# Erbium-doped crystals that contain oxygen and their calculated gap between filled and empty levels and maximum atomic spin moment

Table 1 gives calculated values of gap between filled and empty levels and maximum atomic spin moment for 6 erbium-doped crystals that contain oxygen. The calculations used PBEsol and were run in the unnamed code.

```
crystal    crystal structure                      defect  gap between filled and empty levels (eV)  max. spin moment of an atom (μB)
HfSnO4               P-42_1m  Er-doped, cell of 24 atoms                                     0.000                               3.1
Ti2SiGeO8               Immm  Er-doped, cell of 36 atoms                                     0.000                               3.1
TiO2                    Pnma  Er-doped, cell of 24 atoms                                     0.313                               3.1
TiSi2O6                   C2  Er-doped, cell of 36 atoms                                     0.432                               3.1
HfTiO4                 F-43m  Er-doped, cell of 24 atoms                                     0.000                               3.1
Sc2AlInO6                 R3  Er-doped, cell of 40 atoms                                     0.756                               2.9
```

The data show a tendency for the maximum atomic spin moment and the gap between filled and empty levels to move in opposite directions. A crystal with a larger maximum atomic spin moment mostly has a smaller gap between filled and empty levels.